### Crystals of space group Fm-3m compared by volume per atom and density

PBE calculations in the unnamed plane-wave code gave the volume per atom and density listed here for 15 crystals of space group Fm-3m. No calculation is needed for the mean atomic mass: the formula gives it.

```
crystal	volume per atom (Å³)	mean atomic mass (u)	density (g/cm³)
ZrTlF6	22.0	51.20	3.87
Mn3Sn	14.4	70.88	8.16
Ca7CuF16	13.6	27.00	3.30
P	20.1	30.97	2.56
Sr2ZrGeO6	12.8	43.51	5.65
Ga7As	19.2	70.37	6.09
Nb3Cr	16.5	82.68	8.34
RbAl3	23.9	41.60	2.89
Mn3Cr	11.0	54.20	8.21
Ti3O	14.3	39.90	4.63
YbH3	8.2	44.02	8.91
Sr	69.7	87.62	2.09
BeRuF6	12.6	28.01	3.69
CsBa3	71.2	136.22	3.18
ScAl3	18.0	31.48	2.90
```

The density is highest for YbH3, at 8.91 g/cm³, and lowest for Sr, at 2.09 g/cm³. The volume per atom mostly falls as the density rises: a higher density tends to come with a smaller volume per atom. Ga7As goes against this: its density is higher than that of Ca7CuF16 (6.09 g/cm³ against 3.30 g/cm³), yet its volume per atom is larger (19.2 Å³ against 13.6 Å³). Mean atomic mass is 70.37 u for Ga7As and 27.00 u for Ca7CuF16. This difference is why Ga7As is denser even with the larger volume per atom.